For 10 point defects in crystals that contain cadmium, the defect formation energy and gap between filled and empty levels given here were computed at the LDA level using GPAW 26.7.0.

| crystal | crystal structure | defect | defect formation energy (eV) | gap between filled and empty levels (eV) |
|---|---|---|---|---|
| CdHgSeS | R3m | Se vacancy, cell of 27 atoms | 1.569 | 1.014 |
| Mg2Zn3CdS6 | P3m1 | S vacancy (site 2 of 6), cell of 35 atoms | 4.270 | 1.627 |
| Cd5HgTe6 | P3m1 | Te-on-Cd antisite (site 2 of 5), cell of 36 atoms | 2.142 | 0.244 |
| MgCdS2 | P3m1 | S interstitial, cell of 37 atoms | 1.219 | 1.529 |
| MgCdTe2 | P3m1 | Mg-on-Cd antisite, cell of 36 atoms | -0.966 | 1.366 |
| Lu2CdS4 | spinel | Lu vacancy, cell of 27 atoms | 9.356 | 0.000 |
| Cd2TeS | P3m1 | H interstitial, cell of 37 atoms | 1.119 | 0.000 |
| MgZn4CdO6 | P3m1 | Zn vacancy (site 3 of 4), cell of 35 atoms | 5.735 | 0.000 |
| Cd2Sn2Se3S | R3m | Cd interstitial, cell of 33 atoms | 2.168 | 0.000 |
| Zn5CdTe3S3 | P3m1 | Te-on-S antisite (site 3 of 3), cell of 36 atoms | 0.700 | 0.000 |

The defect formation energy and the gap between filled and empty levels appear to be unrelated for the crystals considered here. Splitting the table by whether the crystals contain magnesium gives mean gaps between filled and empty levels of 1.131 eV for those 4 and 0.210 eV for the rest. Only neutral defects are treated, and the energies assume that atoms are exchanged with the pure elements.